For 9 aluminium vacancies, the table gives the outward shift of the neighbours, defect formation energy and maximum shift of a host atom as obtained from PET-MAD-S 1.6 calculations carried out with UPET.

```
crystal    crystal structure                                                                               defect  mean outward shift of neighbours (Å)  defect formation energy (eV)  max. shift of a host atom (Å)
AlGa2As3                P3m1                                           Al vacancy (site 1 of 2), cell of 35 atoms                                 -0.10                          4.27                          0.209
Al3CoRhRu               Amm2                     Al vacancy (next to 6 Al, 2 Co, 2 Rh and 4 Ru), cell of 23 atoms                                 -0.01                          4.23                          0.045
Ti5AlSb2              I4/mcm                                                         Al vacancy, cell of 31 atoms                                 -0.04                          3.11                          0.050
Al3CoAu                 P3m1                                           Al vacancy (9-fold site), cell of 29 atoms                                 -0.05                          2.52                          0.142
TiAl6Mo                 C2/m                           Al vacancy (next to 8 Al, 2 Mo and 2 Ti), cell of 23 atoms                                 -0.02                          1.74                          0.110
Al10WMo                 P312                                           Al vacancy (site 4 of 5), cell of 35 atoms                                 -0.04                          1.65                          0.097
BaAl4                 I4/mmm  Al vacancy (5-fold site), +1.5% biaxial strain in the (001) plane, cell of 24 atoms                                 -0.08                          1.27                          0.117
AlCuAg                  P3m1                                                         Al vacancy, cell of 26 atoms                                 -0.03                          0.97                          0.093
Al3Ag                   Cmmm                                Al vacancy (next to 2 Ag and 10 Al), cell of 31 atoms                                 -0.04                          0.71                          0.123
```

If the crystals are compared in pairs, the one with the larger maximum shift of a host atom mostly has the smaller outward shift of the neighbours. The trend does not hold for the Al vacancy in TiAl6Mo and the Al vacancy in Ti5AlSb2. With 0.110 Å, the Al vacancy in TiAl6Mo has the larger maximum shift of a host atom (against 0.050 Å for the Al vacancy in Ti5AlSb2), but its outward shift of the neighbours is larger: -0.02 Å against -0.04 Å. Of the crystals listed, the Al vacancy in Al3CoRhRu has the largest outward shift of the neighbours, -0.01 Å, and the Al vacancy in AlGa2As3 the smallest, -0.10 Å.

The defect energies refer to atoms exchanged with the pure elements, and the defects themselves are neutral.